This table collects 15 crystals of space group I-4 together with their density, band gap and lattice parameter a. The values come from calculations with BEEF-vdW, run in VASP 6.6.1. The mean atomic mass only depends on which atoms are in the formula, so it is not part of the calculated results.

```json
[
  {"crystal": "HfTiGe2O8", "density (g/cm³)": 6.737, "band gap (eV)": 2.573, "a (Å)": 4.8242, "mean atomic mass (u)": 42},
  {"crystal": "ZrHfGe2O8", "density (g/cm³)": 6.997, "band gap (eV)": 3.950, "a (Å)": 4.9087, "mean atomic mass (u)": 45},
  {"crystal": "MgBeSi2As4", "density (g/cm³)": 3.697, "band gap (eV)": 1.250, "a (Å)": 5.6316, "mean atomic mass (u)": 49},
  {"crystal": "MgBeGe2As4", "density (g/cm³)": 4.282, "band gap (eV)": 0.497, "a (Å)": 5.7088, "mean atomic mass (u)": 60},
  {"crystal": "MgCdSi2P4", "density (g/cm³)": 3.063, "band gap (eV)": 1.709, "a (Å)": 5.7419, "mean atomic mass (u)": 40},
  {"crystal": "MgCuAgSiSe4", "density (g/cm³)": 4.542, "band gap (eV)": 0.665, "a (Å)": 5.8372, "mean atomic mass (u)": 67},
  {"crystal": "Hg2GeSnP4", "density (g/cm³)": 5.912, "band gap (eV)": 0.000, "a (Å)": 5.9313, "mean atomic mass (u)": 90},
  {"crystal": "MgBePb2As4", "density (g/cm³)": 5.660, "band gap (eV)": 0.000, "a (Å)": 5.9743, "mean atomic mass (u)": 93},
  {"crystal": "InTlAg2S4", "density (g/cm³)": 5.173, "band gap (eV)": 0.000, "a (Å)": 6.0259, "mean atomic mass (u)": 83},
  {"crystal": "MgCdPb2P4", "density (g/cm³)": 5.027, "band gap (eV)": 0.000, "a (Å)": 6.0689, "mean atomic mass (u)": 84},
  {"crystal": "ZnCu2GeTe4", "density (g/cm³)": 5.576, "band gap (eV)": 0.000, "a (Å)": 6.1443, "mean atomic mass (u)": 97},
  {"crystal": "Al2CuAgTe4", "density (g/cm³)": 5.028, "band gap (eV)": 1.006, "a (Å)": 6.2968, "mean atomic mass (u)": 92},
  {"crystal": "TiAlAgTe4", "density (g/cm³)": 4.798, "band gap (eV)": 0.656, "a (Å)": 6.3494, "mean atomic mass (u)": 99},
  {"crystal": "ZrAlAgTe4", "density (g/cm³)": 4.815, "band gap (eV)": 0.942, "a (Å)": 6.4612, "mean atomic mass (u)": 105},
  {"crystal": "AlAgPbTe4", "density (g/cm³)": 5.535, "band gap (eV)": 0.000, "a (Å)": 6.4679, "mean atomic mass (u)": 122}
]
```

Crystals with a larger lattice parameter a mostly have a higher mean atomic mass as well. MgCdSi2P4 and ZrHfGe2O8 go against this. With 5.7419 Å, MgCdSi2P4 has the larger lattice parameter a (for ZrHfGe2O8 it is 4.9087 Å), but the mean atomic mass of MgCdSi2P4, 40 u, is lower than that of ZrHfGe2O8, 45 u.

The largest lattice parameter a belongs to AlAgPbTe4 (6.4679 Å), and the smallest to HfTiGe2O8 (4.8242 Å). The 4 crystals that contain aluminium have a mean lattice parameter a of 6.3938 Å. For the others, the mean is 5.7088 Å.